The distance to the site's neighbours and substitution energy in this table rest on calculations with r2SCAN in VASP and cover 17 point defects in crystals that contain sulfur.

\begin{tabular}{lrrrr}
\hline
crystal & crystal structure & defect & mean distance to neighbours (Å) & substitution energy (eV) \\
\hline
Ni3S4 & Fd-3m & Mn-doped, cell of 28 atoms & 2.0982 & 0.244 \\
Rh3Sn2S2 & R-3m & P-doped, cell of 28 atoms & 2.2708 & 0.145 \\
AgGaS2 & I-42d & Fe-doped, cell of 32 atoms & 2.2742 & 1.001 \\
Zn6TeSe3S2 & P3m1 & As-doped, cell of 36 atoms & 2.3829 & 1.980 \\
Zn3SeS2 & P3m1 & As-doped, cell of 24 atoms & 2.3940 & 2.051 \\
CoAsS & P2\_13 & Sb-doped, cell of 24 atoms & 2.4349 & 0.632 \\
CuInS2 & I-42d & As-doped, cell of 32 atoms & 2.4546 & 2.744 \\
ZrHfTaS6 & – & P-doped, sheet, cell of 27 atoms & 2.5150 & 1.897 \\
Re3MoTe4S4 & R3m & Br-doped, cell of 24 atoms & 2.5179 & 1.680 \\
Zn3CdTeS3 & P3m1 & Cl-doped, cell of 32 atoms & 2.7040 & 0.292 \\
Y4As2S3 & P-6m2 & Cd-doped, cell of 27 atoms & 2.7098 & 4.708 \\
MgSc2S4 & spinel & Pb-doped, cell of 28 atoms & 2.7683 & 5.236 \\
ZrSiS & P4/nmm & Sb-doped, cell of 24 atoms & 2.7745 & 1.303 \\
Cd2SeS & P3m1 & Te-doped, cell of 36 atoms & 2.7818 & 0.569 \\
Pb6SeS5 & P2/m & In-doped, cell of 24 atoms & 2.8012 & 0.686 \\
BiSb3Te3S3 & – & Sn-doped, sheet, cell of 20 atoms & 2.8912 & -0.030 \\
ZrSO & P4/nmm & Se-doped, cell of 24 atoms & 2.9465 & 0.623 \\
\hline
\end{tabular}

In these crystals, the distance to the site's neighbours does not follow the substitution energy in any clear way.